Crystals that contain silicon: calculated band gaps

The entries of the following table give the band gaps of 6 crystals that contain silicon, as computed with revPBE in SIESTA 5.4.2. The mean atomic mass given in the table is not a calculated result but follows directly from the chemical formula.

| crystal | structure | mean atomic mass (u) | band gap (eV) |
|---|---|---|---|
| Pt2Ir2Si3Ge | Pm | 116.4 | 0.0 |
| PdPt3Si4 | Pm | 100.5 | 0.0 |
| Si2Ge | P-3m1 | 42.9 | 0.5 |
| Si2GeN4 | Pm | 26.4 | 3.4 |
| MgSiN2 | I-42d | 20.1 | 3.5 |
| SiO2 | P6_222 | 20.0 | 5.7 |

The band gap and the mean atomic mass broadly move in opposite directions. Where the band gap is larger, the mean atomic mass is usually lower.